## Table of mean nearest-neighbour distance, ionisation energy and minimum direct gap for films with (10-10) faces

Listed here are mean nearest-neighbour distance, ionisation energy and minimum direct gap for 14 films with (10-10) faces. The values were obtained from calculations with LDA in GPAW.

| crystal | crystal structure | film | mean nearest-neighbour distance (Å) | ionisation energy (eV) | minimum direct gap (eV) |
|---|---|---|---|---|---|
| B6AsP2N3(10-10) | P31m | 8.7 Å | 1.623 | 4.699 | 0.6 |
| Al4SbAs3(10-10) | – | 14 Å, Sb at the surface | 2.449 | 4.646 | 0.8 |
| GaAs(10-10) | wurtzite | 13.7 Å | 2.413 | 5.058 | 0.8 |
| Al4As3N(10-10) | – | 14 Å, N at the surface | 2.236 | 4.936 | 1.0 |
| InP(10-10) | wurtzite | 10.7 Å | 2.481 | 5.279 | 1.0 |
| Cd3Te2Se(10-10) | – | 12 Å, Se at the surface | 2.663 | 5.721 | 1.0 |
| CdTe(10-10) | – | 12 Å, Te at the surface | 2.737 | 5.478 | 1.2 |
| CdSe(10-10) | wurtzite | 7.4 Å | 2.534 | 5.799 | 1.2 |
| AlAs(10-10) | – | 14 Å, As at the surface | 2.412 | 5.513 | 1.6 |
| Al4As3P(10-10) | – | 14 Å, P at the surface | 2.378 | 5.635 | 1.7 |
| AlP(10-10) | wurtzite | 16.7 Å | 2.325 | 5.815 | 1.8 |
| GeS2(10-10) | P3_221 | 11.5 Å | 2.212 | 6.308 | 1.8 |
| ZnS(10-10) | wurtzite | 6.5 Å | 2.214 | 6.076 | 2.3 |
| Cs2ZrF6(10-10) | P-3m1 | 10.7 Å | 2.192 | 7.616 | 6.8 |

Where the minimum direct gap is larger, the ionisation energy is usually higher too. An exception is seen for CdTe(10-10) and Cd3Te2Se(10-10): CdTe(10-10) has the larger minimum direct gap of the two (1.2 eV against 1.0 eV), yet its ionisation energy is lower (5.478 eV against 5.721 eV). The ionisation energy ranges from 4.646 eV for Al4SbAs3(10-10) to 7.616 eV for Cs2ZrF6(10-10). Averaged over the 6 crystals that contain arsenic, the ionisation energy is 5.081 eV. The remaining crystals average 6.011 eV.